Listed here are 9 sheets that contain tellurium together with their energy above the bulk, mean nearest-neighbour distance and minimum direct gap, each obtained from an LDA calculation in CP2K 2026.2.

```
crystal               form  energy above the bulk (J/m²)  mean nearest-neighbour distance (Å)  minimum direct gap (eV)
Sb2As2Te3Se3      2 layers                          0.41                               2.6460                     0.19
BiSbTe2S      single layer                          0.39                               2.9088                     0.89
ScGeBiTe4     single layer                          0.35                               2.9160                     0.86
Bi2TeSe2          3 layers                          0.31                               2.9278                     0.54
InGeSbTe4     single layer                          0.31                               2.9176                     0.69
Sb4Te3Se3         3 layers                          0.27                               2.9031                     0.16
MoTe2             4 layers                          0.25                               2.7076                     1.08
Mo2TeSe3          2 layers                          0.25                               2.5415                     1.00
Ga2TeSe           4 layers                          0.19                               2.4798                     0.44
```

No crystal here exceeds MoTe2 in minimum direct gap, and none falls below Sb4Te3Se3, whose value of 0.16 eV compares with 1.08 eV for MoTe2. The minimum direct gap and the energy above the bulk show no clear relation in this table. Taking only the 5 crystals that contain selenium, the minimum direct gap averages 0.47 eV, whereas the others average 0.88 eV.